### Crystals that contain cadmium, calculated minimum direct gap, effective hole mass and effective electron mass

For 6 crystals that contain cadmium, the minimum direct gap, effective hole mass and effective electron mass below were calculated with r2SCAN using VASP. Structures had been relaxed with rev-vdW-DF2 before these calculations.

| crystal | minimum direct gap (eV) | hole mass (mₑ) | electron mass (mₑ) |
|---|---|---|---|
| Mg2CdSn5O8 (Pm) | 1.3 | 1.65 | 0.521 |
| CaCdSnO3 (P4mm) | 1.3 | 1.20 | 0.419 |
| Mg2CdSn5Se8 (Pm) | 0.9 | 1.01 | 0.279 |
| CdSnS2 (R3m) | 1.0 | 0.81 | 0.453 |
| Sc4CdTe7 (P-3m1) | 1.4 | 0.29 | 2.253 |
| Cd2PI (P3m1) | 0.4 | 0.18 | 0.116 |

The minimum direct gap is largest for Sc4CdTe7 and smallest for Cd2PI, at 1.4 eV and 0.4 eV. Crystals with a larger minimum direct gap mostly have a larger effective electron mass. CaCdSnO3 is an exception: its minimum direct gap is larger than that of CdSnS2 (1.3 eV against 1.0 eV), yet its effective electron mass is smaller (0.419 mₑ against 0.453 mₑ).